Computed distance to the site's neighbours and substitution energy of selected point defects in crystals that contain silicon

The following values of the distance to the site's neighbours and substitution energy refer to 10 point defects in crystals that contain silicon and were obtained from PET-OMAD-S calculations performed with UPET.

| crystal | crystal structure | defect | mean distance to neighbours (Å) | substitution energy (eV) |
|---|---|---|---|---|
| Si5C | C2/m | P-doped, cell of 36 atoms | 1.90 | -0.89 |
| Si4SnC5 | P3m1 | N-doped, cell of 40 atoms | 1.95 | -1.31 |
| SiGe5C6 | P31m | P-doped, cell of 36 atoms | 2.22 | 0.54 |
| BeAg2SiS4 | I-4 | Ge-doped, cell of 40 atoms | 2.24 | 0.94 |
| Ni3Pd2Pt3Si4 | Pm | As-doped, cell of 24 atoms | 2.47 | 1.51 |
| Si3Sn | P-6m2 | In-doped, cell of 32 atoms | 2.55 | 0.63 |
| LiRh2Si2 | P4/mbm | Ge-doped, cell of 30 atoms | 2.62 | 0.65 |
| TiTaSi4 | Amm2 | Ga-doped, cell of 30 atoms | 2.62 | 0.14 |
| TiSi | Pnma | Sb-doped, cell of 32 atoms | 2.68 | 1.88 |
| SiGe7 | P3m1 | Bi-doped, cell of 32 atoms | 2.70 | 1.02 |

For most pairs of crystals in the table, the one with the larger distance to the site's neighbours also has the higher substitution energy. One departure from this pattern concerns Ga-doped TiTaSi4 and Ge-doped BeAg2SiS4. The distance to the site's neighbours of Ga-doped TiTaSi4 is larger (2.62 Å against 2.24 Å), while its substitution energy is lower (0.14 eV against 0.94 eV). For the subset of 3 crystals that contain carbon, the average distance to the site's neighbours amounts to 2.02 Å, whereas the other crystals give an average of 2.55 Å. These are neutral defects. Their energies are referenced to atoms exchanged with the pure elements.